## Net spin moment per atom and density of crystals that contain vanadium

This table gathers calculated net spin moment per atom and density for 11 crystals that contain vanadium. The calculations were done in VASP with PBE.

| crystal | structure | net moment per atom (μB) | density (g/cm³) |
|---|---|---|---|
| Ti2NbVS8 | Pmmm | 0.10 | 3.516 |
| V2CuO6 | C2/m | 0.11 | 3.730 |
| Ti3VO8 | C2/m | 0.08 | 4.244 |
| MgV2O4 | Cmcm | 0.47 | 4.688 |
| VInB2O6 | R-3 | 0.20 | 4.695 |
| Ti3V5C4 | P3m1 | 0.09 | 5.306 |
| Ba2VNiO6 | P4/mmm | 0.14 | 6.237 |
| TiVMnCo | P4mm | 0.22 | 7.055 |
| Nb3VN4 | Pm-3m | 0.14 | 7.687 |
| ZrHf2VO8 | Pmm2 | 0.08 | 7.966 |
| HfVN2 | P-3m1 | 0.29 | 10.057 |

Of the crystals in the table, HfVN2 has the highest density, at 10.057 g/cm³, and Ti2NbVS8 has the lowest density, at 3.516 g/cm³. Sorting by net spin moment per atom leaves the density without a clear pattern.

A calculation of this type does not establish that a crystal can be made, and some of the crystals considered here exist only on paper.